**Comparing volumes per atom across crystals that contain nitrogen**

We use VASP 6.6.1 with PBE to calculate the volumes per atom of 14 crystals that contain nitrogen. The table shows the results. The formula of each crystal fixes its mean atomic mass, so this column is not a result of the calculations.

| crystal | structure | volume per atom (Å³) | mean atomic mass (u) |
|---|---|---|---|
| Ba2Rh2N3F3 | Fmm2 | 19.1 | 58 |
| NbMoN2 | P-6m2 | 10.4 | 54 |
| Zr2Hf3N5 | R-3m | 11.9 | 79 |
| ZrHfSiN3 | P3m1 | 10.6 | 57 |
| YSc2In2N5 | I4/mmm | 12.8 | 48 |
| Al3As2N | P3m1 | 18.8 | 41 |
| TaV2CN2 | P3m1 | 9.7 | 54 |
| AlGa2In3N6 | Cm | 13.6 | 50 |
| SrTiN2 | P4/nmm | 14.7 | 41 |
| Hf3TiN4 | Pmm2 | 11.2 | 80 |
| Y9ScIn2N12 | C2/m | 14.2 | 52 |
| Cs2Cd3SeN2 | P6/mmm | 37.5 | 89 |
| TaAlN2O | Fmmm | 12.2 | 50 |
| Cd4IN6Cl | C2 | 15.5 | 58 |

In this table, the volume per atom and the mean atomic mass show no clear relation. Of all the crystals here, Cs2Cd3SeN2 shows the largest volume per atom, at 37.5 Å³, while TaV2CN2 shows the smallest volume per atom, at 9.7 Å³. Calculations of this kind do not show whether all of these crystals can be made, and some of them exist only on paper.